**Computed distance to the site's neighbours and gap between filled and empty levels of selected indium-doped crystals**

We calculated the distance to the site's neighbours and gap between filled and empty levels of 8 indium-doped crystals with r2SCAN+rVV10, using the unnamed code. The results are collected in the table.

```
crystal      crystal structure                      defect  mean distance to neighbours (Å)  gap between filled and empty levels (eV)
MgGa2O4                   Imma  In-doped, cell of 56 atoms                             2.03                                      3.32
Bi2SeO2                 I4/mmm  In-doped, cell of 25 atoms                             2.26                                      1.12
MoO3                    P2_1/m  In-doped, cell of 32 atoms                             2.09                                      1.00
CuSbS2                    Pnma  In-doped, cell of 32 atoms                             2.53                                      0.55
Pb3TeSeS                  P3m1  In-doped, cell of 24 atoms                             2.97                                      0.00
Ti3PbO8                   Cmmm  In-doped, cell of 48 atoms                             2.14                                      0.00
BeCd3Se2S2                Cmm2  In-doped, cell of 32 atoms                             2.62                                      0.00
SnSb2Te2Se2                R3m  In-doped, cell of 28 atoms                             2.75                                      0.00
```

The 4 crystals that contain oxygen have a mean gap between filled and empty levels of 1.36 eV. For the others, the mean is 0.14 eV. On the whole, a larger gap between filled and empty levels goes together with a smaller distance to the site's neighbours in this table. Compare In-doped CuSbS2 with In-doped Ti3PbO8. The gap between filled and empty levels of In-doped CuSbS2 is larger (0.55 eV against 0.00 eV), while its distance to the site's neighbours is larger (2.53 Å against 2.14 Å), contrary to the tendency.